# Results for crystals that contain tungsten: volume per atom and density

Listed here are volume per atom and density for 10 crystals that contain tungsten. They were obtained from calculations with MACE at the MACE-MPA-0 level. Mean atomic masses in the table are derived from the formulae, not from the calculations.

| crystal | volume per atom (Å³) | mean atomic mass (u) | density (g/cm³) |
|---|---|---|---|
| VWO4 (P2/c) | 11.4 | 49.8 | 7.2 |
| WSiN2 (P3m1) | 10.4 | 60.0 | 9.6 |
| TiWCN (P4/mmm) | 9.9 | 64.4 | 10.8 |
| Ta4WC5 (R-3m) | 11.0 | 96.8 | 14.6 |
| WC (NiAs type) | 10.4 | 97.9 | 15.6 |
| Ti3Al4W9 (C2) | 15.6 | 119.1 | 12.7 |
| Ru3W (Cu3Au type) | 14.6 | 121.8 | 13.9 |
| WMo2 (Fmmm) | 15.8 | 125.2 | 13.2 |
| RuW (Imma) | 15.0 | 142.5 | 15.8 |
| Re2W (I4/mmm) | 15.3 | 185.4 | 20.2 |

In general, the mean atomic mass is higher where the volume per atom is larger. The relation is a tendency, not a rule. The tendency does not hold for VWO4 compared with WC. With a larger volume per atom (11.4 Å³, against 10.4 Å³ for WC), VWO4 has a lower mean atomic mass, 49.8 u against 97.9 u. Another case: with volume per atom values of 15.6 Å³ for Ti3Al4W9 and 15.0 Å³ for RuW, Ti3Al4W9 has the larger volume per atom, while its mean atomic mass of 119.1 u is lower than the value of 142.5 u found for RuW. The mean volume per atom is 10.4 Å³ over the 3 crystals that contain carbon and 14.0 Å³ over all other entries.